Maximum gap near the Fermi level and defect formation energy across zirconium vacancies

Using GPAW 26.7.0 with r2SCAN, the maximum gap near the Fermi level and defect formation energy were calculated for 10 zirconium vacancies, and the results are collected below.

\begin{tabular}{lrrrr}
\hline
crystal & crystal structure & defect & max. gap near the Fermi level (eV) & defect formation energy (eV) \\
\hline
ZrSiO4 & I4\_1/a & Zr vacancy, cell of 23 atoms & 3.0 & 18.10 \\
ZrSeO & P4/nmm & Zr vacancy, cell of 23 atoms & 1.6 & 9.01 \\
ZrSe2 & P2\_1/c & Zr vacancy, cell of 23 atoms & 0.8 & 6.63 \\
Zr2SiGeO8 & I-4 & Zr vacancy (site 2 of 2), cell of 23 atoms & 2.8 & 17.59 \\
Zr3TiO8 & I-42m & Zr vacancy (8-fold site), cell of 23 atoms & 2.3 & 17.58 \\
ZrHfO4 & Pmn2\_1 & Zr vacancy, cell of 23 atoms & 3.0 & 17.91 \\
Zr3GeO8 & I-42m & Zr vacancy (4-fold site), cell of 23 atoms & 3.1 & 17.20 \\
Zr2HfTiO8 & I-42m & Zr vacancy, cell of 23 atoms & 2.7 & 17.69 \\
Zr3HfO8 & I-42m & Zr vacancy (8-fold site), cell of 23 atoms & 4.6 & 18.66 \\
Zr3SiO8 & Cmmm & Zr vacancy (site 1 of 2), cell of 23 atoms & 2.1 & 15.83 \\
\hline
\end{tabular}

In terms of maximum gap near the Fermi level, the Zr vacancy in Zr3HfO8 (4.6 eV) and the Zr vacancy in ZrSe2 (0.8 eV) mark the two ends of the range. As a rule, though not without exception, the crystals with a larger maximum gap near the Fermi level also show a higher defect formation energy. The Zr vacancy in Zr3GeO8 and the Zr vacancy in Zr2HfTiO8 run against this tendency. The maximum gap near the Fermi level of the Zr vacancy in Zr3GeO8 is larger (3.1 eV against 2.7 eV), yet its defect formation energy is lower (17.20 eV against 17.69 eV). The 3 crystals that contain hafnium have a mean maximum gap near the Fermi level of 3.4 eV, compared with 2.2 eV for the rest. The defects considered are neutral. Their energies are given for exchange of atoms with the pure elements.